## Computed Young's modulus and elastic constant C12 of selected crystals of four elements

The 8 crystals of four elements in the following table were each treated with SevenNet-l3i5 in SevenNet, and the table shows the calculated Young's modulus and elastic constant C12.

```
crystal            Young's modulus (GPa)  C12 (GPa)
LiZr4CuS8 (F-43m)                   51.7       64.4
Zn2WGeO6 (R3)                       84.4       73.9
ScGaCu2O4 (P-3m1)                  127.8       82.5
AlCo2Ag2P (P3m1)                    73.1       90.2
ScAl2GaN4 (P-42m)                  191.6      129.3
Sc2RuBiO6 (R3)                     119.4      137.3
LaFeSO2 (P4/mmm)                   119.1      153.5
Sc3Al4GaO12 (R3)                   250.0      166.0
```

- Of the crystals in the table, Sc3Al4GaO12 has the highest Young's modulus (250.0 GPa) and LiZr4CuS8 the lowest Young's modulus (51.7 GPa).
- Crystals with a higher elastic constant C12 tend to have a higher Young's modulus as well, although the trend is not perfect.
- Compare LaFeSO2 with ScGaCu2O4: LaFeSO2 has the higher elastic constant C12 (153.5 GPa against 82.5 GPa) but the lower Young's modulus (119.1 GPa against 127.8 GPa).